The table below lists the density and electronic permittivity of 14 crystals that contain tin, calculated with LDA in VASP. The mean atomic mass follows from the formula alone and is not computed.

```
crystal           structure  density (g/cm³)  electronic relative permittivity  mean atomic mass (u)
SnSiO4                   Pc              3.8                               3.0                    35
Mg2SiSnN4               I-4              4.4                               5.1                    31
K2SnBi2S6             P-31m              4.6                               7.5                    73
Ca2TiSnO6              I4/m              5.0                               5.0                    34
SnSiO3                 Amm2              5.1                               5.5                    39
Li2MoSnO6               R-3              5.3                               5.7                    32
SnSiO4               I4_1md              5.9                               3.9                    35
SnSiO4                 Cmmm              6.0                               4.0                    35
ZrSnO4                 Cmmm              6.2                               4.7                    46
MgZnSn2O6                R3              6.3                               4.2                    42
SiGeSn2O8              Immm              6.4                               4.2                    39
Ba2TiSnO6             Fm-3m              6.8                               5.3                    54
SnO2                   Pbcn              7.1                               4.6                    50
BaSnO3     cubic perovskite              7.4                               4.8                    61
```

Knowing the mean atomic mass of a crystal in this table says little about its electronic permittivity. The electronic permittivity ranges from 3.0 for SnSiO4 (Pc) to 7.5 for K2SnBi2S6.